Surface energy, mean nearest-neighbour distance and density of states near the Fermi level of films with (11-20) faces that contain platinum

Listed below are surface energy, mean nearest-neighbour distance and density of states near the Fermi level of 16 films with (11-20) faces that contain platinum. All values were calculated with PBEsol using the unnamed code.

```
crystal	crystal structure	film	surface energy (J/m²)	mean nearest-neighbour distance (Å)	DOS within 0.2 eV of the Fermi level (states/eV per atom)
AgPtBi2(11-20)	P-3m1	8.9 Å	0.77	2.76	0.5
PtBi(11-20)	NiAs type	8.7 Å	0.79	2.74	0.5
AuPt(11-20)	WC type	8.3 Å	1.70	2.66	0.8
Sc4GaPt3(11-20)	R-3m	4.6 Å	1.29	2.65	0.8
YGaPt2(11-20)	P6_3/mmc	10.8 Å	1.49	2.65	0.5
SrZnGaPt(11-20)	R3m	6.5 Å	0.95	2.63	0.4
Cu4Ag3Pt(11-20)	R3m	5.4 Å	1.53	2.53	0.4
PtTeSe(11-20)	P3m1	5.9 Å	0.86	2.51	0.3
Al6NiPt3(11-20)	P3m1	4.2 Å	1.67	2.49	0.6
SrPt2Si(11-20)	P6_222	7.2 Å	1.50	2.48	0.5
Al4CuPt(11-20)	R-3m	8.2 Å	1.50	2.47	0.4
CoPt(11-20)	WC type	5.4 Å	2.44	2.44	1.4
Ni4PdPt2(11-20)	R3m	5.3 Å	2.29	2.43	1.9
Al6Ni2CuPt(11-20)	P3m1	8.2 Å	1.63	2.42	0.4
Ni6Pt(11-20)	R-3m	6.4 Å	2.42	2.37	1.7
Co2Ni2Pt(11-20)	R3m	5.1 Å	2.43	2.37	1.4
```

As a rule, though not in every case, the crystals with a higher surface energy have a smaller mean nearest-neighbour distance. The tendency fails for AuPt(11-20) and PtTeSe(11-20): surface energy 1.70 J/m² against 0.86 J/m², mean nearest-neighbour distance 2.66 Å against 2.51 Å. The crystal with the higher surface energy, AuPt(11-20), has the larger mean nearest-neighbour distance.